**Band gap, effective hole mass and formation energy of crystals of four elements**

Below are 6 crystals of four elements. The band gap, effective hole mass and formation energy in the table come from PBE calculations run in VASP 6.6.1. Unlike the other columns, the mean atomic mass comes from the formula, not from the calculations.

| crystal | structure | band gap (eV) | mean atomic mass (u) | hole mass (mₑ) | formation energy (eV/atom) |
|---|---|---|---|---|---|
| Li4CuAgSb2 | R3m | 0.4 | 55.3 | 0.1 | -0.4427 |
| Al3In2As3N8 | Pm | 0.8 | 40.5 | 1.1 | -0.1449 |
| Ti2Pt2SiGe | R3m | 0.9 | 97.8 | 0.7 | -0.9078 |
| Y2Al2BN5 | R3m | 1.2 | 31.3 | 5.0 | -0.8227 |
| Li2NbBiO6 | R32 | 1.3 | 41.2 | 4.6 | -1.8933 |
| AlGaBi2O6 | R3 | 3.0 | 61.1 | 1.8 | -1.7804 |

The band gap ranges from 0.4 eV for Li4CuAgSb2 up to 3.0 eV for AlGaBi2O6. The formation energy and the band gap tend to move in opposite directions in this table.

Al3In2As3N8 has a higher formation energy than Li4CuAgSb2 (-0.1449 eV/atom vs. -0.4427 eV/atom), yet the band gap of Al3In2As3N8 is larger: 0.8 eV vs. 0.4 eV. The 3 crystals that contain aluminium have a mean band gap of 1.7 eV, against 0.9 eV for the rest.